# Films with (11-20) faces: calculated net spin moment per atom, density of states near the Fermi level and work function

This table summarises the net spin moment per atom, density of states near the Fermi level and work function of 11 films with (11-20) faces. Each value comes from an r2SCAN calculation run in the unnamed code. Structural relaxation was carried out separately, using PBEsol, before the properties were calculated.

| crystal | crystal structure | film | net moment per atom (μB) | DOS within 0.2 eV of the Fermi level (states/eV per atom) | work function (eV) |
|---|---|---|---|---|---|
| CoCu2Ag(11-20) | P3m1 | 3.9 Å | 0.46 | 0.384 | 4.40 |
| MgMnMo2N4(11-20) | P-3m1 | 5.7 Å | 0.34 | 0.389 | 4.14 |
| CoCuAg(11-20) | P3m1 | 6.6 Å | 0.65 | 0.473 | 4.23 |
| CoCu(11-20) | WC type | 7.4 Å | 0.90 | 0.509 | 4.48 |
| CoAg(11-20) | WC type | 6.7 Å | 0.92 | 0.553 | 4.33 |
| AlCo2(11-20) | P-3m1 | 5.9 Å | 0.89 | 0.654 | 4.89 |
| FeCo2(11-20) | P-6m2 | 7.3 Å | 2.18 | 0.683 | 4.25 |
| CoNiPd(11-20) | P3m1 | 6.5 Å | 1.05 | 0.737 | 4.46 |
| TaCo2Cu(11-20) | P3m1 | 5.3 Å | 0.76 | 0.746 | 4.38 |
| Co2Ni2Pt(11-20) | R3m | 3.9 Å | 1.22 | 0.847 | 4.65 |
| CoPd(11-20) | WC type | 8.0 Å | 1.20 | 0.847 | 4.54 |

The mean density of states near the Fermi level is 0.470 states/eV per atom among the 3 crystals that contain silver and 0.676 states/eV per atom among the rest. There is a broad tendency for a larger net spin moment per atom to go with a higher density of states near the Fermi level. CoAg(11-20) and TaCo2Cu(11-20) go against this tendency. CoAg(11-20) has the larger net spin moment per atom (0.92 μB against 0.76 μB), yet its density of states near the Fermi level is lower (0.553 states/eV per atom against 0.746 states/eV per atom).